For 11 crystals of space group P1, the table gives the longitudinal speed of sound, mean nearest-neighbour distance, transverse speed of sound and Poisson's ratio as calculated with MACE-MPA-0+D3(BJ) in MACE 0.3.16.

```
crystal,longitudinal speed of sound (km/s),mean nearest-neighbour distance (Å),transverse speed of sound (km/s),Poisson's ratio
Cd5Hg3Te6SeS,2.99,2.72,1.4,0.3644
Al2GaSbAsP,5.49,2.42,2.9,0.3064
Sn4S7O,4.49,2.38,2.0,0.3817
Hf4As2BrClO4,4.50,2.26,2.2,0.3447
Zn2Ag4Si2S7O,4.03,2.15,1.8,0.3758
Na2ZnSnO4,5.80,2.15,3.3,0.2623
SiGe2PbN4O2,4.54,1.77,2.6,0.2612
MgZn3Si2Ge2O12,5.16,1.76,2.9,0.2567
SiGe3N4O2,6.43,1.74,3.8,0.2228
ZrTiSi2N4O2,6.81,1.72,3.7,0.2967
GaInP6O18,5.75,1.56,3.5,0.2022
```

- The highest transverse speed of sound belongs to SiGe3N4O2 (3.8 km/s), the lowest transverse speed of sound to Cd5Hg3Te6SeS (1.4 km/s).
- In most cases, a crystal whose longitudinal speed of sound is higher also has a higher transverse speed of sound.
- Compare Na2ZnSnO4 with GaInP6O18: the longitudinal speed of sound is 5.80 km/s and 5.75 km/s, so Na2ZnSnO4 has the higher longitudinal speed of sound. The transverse speed of sound of Na2ZnSnO4 (3.3 km/s) is nevertheless lower than that of GaInP6O18 (3.5 km/s).
- Of the crystals in the table, 3 contain sulfur. Their mean transverse speed of sound is 1.7 km/s, against 3.1 km/s for the remaining ones.

The calculations leave open whether each of these crystals can be made. Some have so far only been described on paper.